Table of formation energy, net spin moment per atom and volume per atom: crystals that contain nickel

For 6 crystals that contain nickel, VASP calculations at the PBE level give the formation energy, net spin moment per atom and volume per atom shown below.

| crystal | formation energy (eV/atom) | net moment per atom (μB) | volume per atom (Å³) |
|---|---|---|---|
| La2MgNi2 (P4/mbm) | −0.317 | 0.00 | 22.6 |
| LaYNi10 (Pmmm) | −0.304 | 0.25 | 13.9 |
| Ca3Ni7Si4 (Pnnm) | −0.413 | 0.00 | 15.0 |
| Fe4NiPtIr2 (C2/m) | −0.081 | 1.45 | 13.0 |
| LuGa2Ni3 (P-62m) | −0.557 | 0.00 | 14.7 |
| Na2NiO6 (R-3) | −0.683 | 0.06 | 11.0 |

As net spin moment per atom rises, volume per atom mostly falls. Compare LaYNi10 with Na2NiO6. With 0.25 μB, LaYNi10 has the larger net spin moment per atom (against 0.06 μB), yet its volume per atom of 13.9 Å³ is larger than the 11.0 Å³ of Na2NiO6.